**Calculated maximum atomic spin moment and gap between filled and empty levels of point defects in crystals that contain lithium**

This table contains 17 point defects in crystals that contain lithium. Their maximum atomic spin moment and gap between filled and empty levels were not taken from experiment but calculated with PBE in CP2K. The crystal structures used here had been relaxed beforehand with PBEsol.

\begin{tabular}{lrrrr}
\hline
crystal & crystal structure & defect & max. spin moment of an atom (μB) & gap between filled and empty levels (eV) \\
\hline
Li2MnF4 & Cmmm & F vacancy (4-fold site), cell of 27 atoms & 4.917 & 1.027 \\
LiCrPBr & P3m1 & Te-doped, cell of 36 atoms & 3.403 & 0.000 \\
LiNbO3 & R3c & Nb vacancy, cell of 39 atoms & 1.020 & 0.000 \\
Cs2LiInCl6 & Fm-3m & 16.7\% O & 0.832 & 0.000 \\
NaLiNb2O6 & R3 & 8.33\% N & 0.826 & 0.025 \\
Li3TaO4 & Pmn2\_1 & Ta interstitial, cell of 33 atoms & 0.630 & 0.385 \\
LiCl & R-3m & Cu interstitial, +1\% biaxial strain in the (111) plane, cell of 33 atoms & 0.623 & 0.285 \\
Li2SnN2 & P-3m1 & Sn vacancy, cell of 44 atoms & 0.566 & 0.000 \\
Li6ZnCl8 & Fm-3m & Cl interstitial, cell of 31 atoms & 0.528 & 0.517 \\
LiBO2 & P2\_1/c & B vacancy, cell of 31 atoms & 0.524 & 1.118 \\
LiAlO2 & R-3m & F interstitial, −0.75\% biaxial strain in the (0001) plane, cell of 29 atoms & 0.488 & 1.493 \\
LiAg3I4 & P-43m & Pd-doped, cell of 32 atoms & 0.465 & 0.000 \\
Li2PNO2 & Cmc2\_1 & Si-doped, cell of 36 atoms & 0.388 & 0.044 \\
BaLi4P2 & I4\_1/amd & Ba vacancy, cell of 27 atoms & 0.347 & 0.000 \\
Li2SiO3 & Cmc2\_1 & In-doped, cell of 36 atoms & 0.310 & 0.041 \\
Li6MgCl8 & Fm-3m & Cl vacancy (6-fold site), cell of 29 atoms & 0.226 & 0.365 \\
LiGaS2 & P3m1 & Li-on-Ga antisite, cell of 36 atoms & 0.000 & 0.000 \\
\hline
\end{tabular}

No clear relation between the maximum atomic spin moment and the gap between filled and empty levels is seen in this table. Of all entries, the F vacancy in Li2MnF4 has the largest maximum atomic spin moment, at 4.917 μB, and the Li-on-Ga antisite in LiGaS2 the smallest, at 0.000 μB.